Record of mean nearest-neighbour distance, layer spacing, minimum direct gap and effective hole mass for sheets that contain sulfur

Runs in the unnamed code with r2SCAN+D3(BJ) gave the mean nearest-neighbour distance, layer spacing, minimum direct gap and effective hole mass of the 7 sheets that contain sulfur listed in the table.

```
crystal        form  mean nearest-neighbour distance (Å)  layer spacing (Å)  minimum direct gap (eV)  hole mass (mₑ)
NbReMoS6   2 layers                                2.399             6.1867                    1.289           1.430
Sn4Se5S3   2 layers                                2.634             6.1489                    1.201           0.419
SnS2       3 layers                                2.570             5.9348                    2.069           2.063
SiSeS      2 layers                                2.368             6.0254                    1.569           0.402
GaInS2     4 layers                                2.429             8.0173                    1.095           4.620
Mo3TeSeS4  2 layers                                2.445             6.5183                    1.166           1.533
Sn3Se5S    2 layers                                2.664             6.2089                    1.069           0.396
```

The layer spacing ranged from 5.9348 Å for SnS2 up to 8.0173 Å for GaInS2. A larger layer spacing tended to go with a smaller minimum direct gap in this table. Against this tendency, the minimum direct gap of NbReMoS6 (1.289 eV) was larger than that of Sn4Se5S3 (1.201 eV), even though NbReMoS6 had the larger layer spacing (6.1867 Å against 6.1489 Å).